Computed defect formation energy and maximum gap near the Fermi level across point defects in crystals that contain phosphorus

Below you'll find defect formation energy and maximum gap near the Fermi level of 11 point defects in crystals that contain phosphorus, as calculated with PBE in Quantum ESPRESSO 7.5.

```
crystal,crystal structure,defect,defect formation energy (eV),max. gap near the Fermi level (eV)
GaInP2,P-4m2,"F interstitial, cell of 33 atoms",-1.04,0.77
AlGa2P3,P3m1,"Al-on-Ga antisite (site 1 of 2), cell of 54 atoms",-0.41,1.64
Al2GaP3,Cm,"Ga-on-Al antisite (site 3 of 4), cell of 24 atoms",0.43,1.60
Ga5InP6,Cm,"P vacancy (site 5 of 6), cell of 23 atoms",2.22,0.38
Al2Ga2BP5,R3m,"P-on-Ga antisite (site 2 of 2), cell of 30 atoms",2.55,0.67
Al3As2P,Cm,"P interstitial, cell of 37 atoms",2.97,0.63
Ga4As3P,I-42m,"As vacancy (site 2 of 2), cell of 31 atoms",3.00,0.49
AlInP2,P-4m2,"P-on-Al antisite, cell of 32 atoms",3.01,0.52
BP,wurtzite,"B-on-P antisite, cell of 36 atoms",3.98,0.79
Al2AsP,P-4m2,"P vacancy, cell of 31 atoms",4.31,0.94
Al2Ga3InP6,Cm,"Al vacancy (site 2 of 2), cell of 23 atoms",4.54,1.01
```

Of all entries, the Al vacancy in Al2Ga3InP6 shows the highest defect formation energy, 4.54 eV, and the F interstitial in GaInP2 the lowest, −1.04 eV. Defect formation energy and maximum gap near the Fermi level show no clear relation here. Mean defect formation energy: 1.61 eV for the 7 crystals that contain gallium, 3.57 eV for all the others. Defect energies are for the neutral state, taking the pure elements as the source and sink of atoms.